Table of maximum gap near the Fermi level and outward shift of the neighbours, point defects in crystals that contain aluminium

Calculation setup: PBE, code VASP. The table gives maximum gap near the Fermi level and outward shift of the neighbours for 18 point defects in crystals that contain aluminium.

```
crystal     crystal structure                                             defect  max. gap near the Fermi level (eV)  mean outward shift of neighbours (Å)
Al5In2As6P                 Cm         As vacancy (site 2 of 6), cell of 27 atoms                                0.24                                -0.149
Al2O3                    C2/m          O vacancy (site 3 of 3), cell of 29 atoms                                3.41                                -0.027
AlInCu2O4                R-3m                       Cu vacancy, cell of 31 atoms                                1.06                                 0.066
AlGaIn2N4                P3m1                       Al vacancy, cell of 31 atoms                                0.38                                 0.336
Li2Al3AgO6               C2/m          O vacancy (site 3 of 3), cell of 35 atoms                                1.46                                -0.003
Al3GaP4                 P-43m                 P-on-Ga antisite, cell of 32 atoms                                0.66                                 0.031
Al4GaInN6                P3m1          N vacancy (site 2 of 6), cell of 35 atoms                                1.33                                 0.058
GaAlSb2                   R3m                       Ga vacancy, cell of 27 atoms                                0.27                                -0.281
Al2GaSb2As                 Pm  Ga-on-Al antisite (site 2 of 4), cell of 24 atoms                                0.28                                 0.000
Mg2AlGa3O8                 Cm          O vacancy (site 6 of 6), cell of 27 atoms                                1.71                                -0.039
AlGa3In2N6                 Pm  In-on-Ga antisite (site 1 of 3), cell of 24 atoms                                0.53                                 0.134
NaAlSi2O6                C2/c          O vacancy (site 2 of 3), cell of 39 atoms                                3.77                                -0.195
Al4Ga3As7                 R3m         As vacancy (site 7 of 7), cell of 41 atoms                                0.33                                -0.282
AlAs              zinc blende                Al-on-As antisite, cell of 54 atoms                                0.52                                 0.086
ScAl7N8                    Pm  Sc-on-Al antisite (site 4 of 7), cell of 32 atoms                                3.85                                 0.124
AlInP2                    R3m                 P-on-Al antisite, cell of 28 atoms                                0.77                                 0.043
Al2GaInO6                  R3          O vacancy (3-fold site), cell of 39 atoms                                2.32                                -0.047
LaYAl2O6                  R32          O vacancy (6-fold site), cell of 39 atoms                                2.36                                 0.002
```

Knowing the maximum gap near the Fermi level of a crystal here tells you little about its outward shift of the neighbours. Of all entries, the Al vacancy in AlGaIn2N4 has the largest outward shift of the neighbours, at 0.336 Å. The As vacancy in Al4Ga3As7 has the smallest, at -0.282 Å. 4 of the crystals contain nitrogen. Their mean outward shift of the neighbours is 0.163 Å, compared with -0.057 Å for the rest.